Defect formation energy and outward shift of the neighbours of zirconium vacancies in crystals that contain nitrogen

Here we compare 10 zirconium vacancies in crystals that contain nitrogen by their defect formation energy and outward shift of the neighbours. All values come from calculations with MACE-MPA-0 in MACE.

| crystal | crystal structure | defect | defect formation energy (eV) | mean outward shift of neighbours (Å) |
|---|---|---|---|---|
| Zr2TaNb5N5 | Pmm2 | Zr vacancy (5-fold site), cell of 25 atoms | 3.21 | -0.02 |
| ZrMoN2 | P-6m2 | Zr vacancy, cell of 35 atoms | 0.76 | 0.05 |
| ZrTiN2 | P-6m2 | Zr vacancy, cell of 35 atoms | 3.32 | 0.06 |
| Zr3CN2 | I4/mmm | Zr vacancy (next to 1 C and 5 N), cell of 29 atoms | 4.21 | 0.11 |
| Zr4Hf4C3N5 | Cm | Zr vacancy (site 2 of 4), cell of 31 atoms | 4.31 | 0.10 |
| Zr2Ti3N5 | C2/m | Zr vacancy, cell of 29 atoms | 2.82 | 0.02 |
| ZrTi2N3 | I4/mmm | Zr vacancy, cell of 29 atoms | 3.54 | 0.05 |
| Zr3N4 | I-43d | Zr vacancy, cell of 27 atoms | 4.42 | 0.44 |
| ZrHfN2 | P4/mmm | Zr vacancy, +1% biaxial strain in the (001) plane, cell of 31 atoms | 2.45 | 0.02 |
| Zr4CrN5 | Immm | Zr vacancy (site 1 of 2), cell of 29 atoms | 2.86 | 0.07 |

As a rule, the outward shift of the neighbours is larger where the defect formation energy is higher. The Zr vacancy in Zr2TaNb5N5 runs against this tendency: its defect formation energy is higher than that of the Zr vacancy in ZrMoN2 (3.21 eV against 0.76 eV), yet its outward shift of the neighbours is smaller (-0.02 Å against 0.05 Å). Another exception comes from the Zr vacancy in ZrTi2N3 and the Zr vacancy in Zr4CrN5. The defect formation energy of the Zr vacancy in ZrTi2N3 is higher (3.54 eV versus 2.86 eV), yet the Zr vacancy in ZrTi2N3 has a smaller outward shift of the neighbours than the Zr vacancy in Zr4CrN5, with 0.05 Å compared with 0.07 Å. Of all entries, the Zr vacancy in Zr3N4 has the highest defect formation energy, at 4.42 eV, and the Zr vacancy in ZrMoN2 the lowest defect formation energy, at 0.76 eV. All defects here carry no charge, and their energies assume that atoms are exchanged with the pure elements.